## Crystals of space group Pm that contain tellurium: volume per atom and transverse speed of sound

These are calculated values, not measured ones: volume per atom and transverse speed of sound for 16 crystals of space group Pm that contain tellurium, computed with PET-OMat-S using UPET.

```
crystal,volume per atom (Å³),transverse speed of sound (km/s)
GaAuTeS,28.52,1.1
Cd4Te2SeS,32.04,1.6
Cd10Te3Se5S2,30.96,1.7
Mg3ZnCd4Te5Se3,32.07,1.7
Zn5HgTe6,30.69,1.8
MgZn3Cd4Te5Se3,30.92,1.8
Al2GaTe2S2,26.50,1.9
Zn7HgTe7Se,29.67,1.9
Mg3ZnTe2SeS,28.45,2.1
Zn7CdTe4Se2S2,26.43,2.1
CaY2Te3Se,33.07,2.1
Zn4TeSe2S,24.17,2.3
CaY2TeSe3,30.43,2.3
Fe2Te3Se,20.09,3.0
Zn6WTeN8,12.80,3.1
Fe2TeSe3,17.76,3.3
```

Fe2TeSe3 has the highest transverse speed of sound in the table at 3.3 km/s, and GaAuTeS the lowest transverse speed of sound at 1.1 km/s. There is a tendency for the volume per atom to be smaller where the transverse speed of sound is higher. CaY2Te3Se has a higher transverse speed of sound than GaAuTeS (2.1 km/s vs. 1.1 km/s), yet the volume per atom of CaY2Te3Se is larger: 33.07 Å³ vs. 28.52 Å³.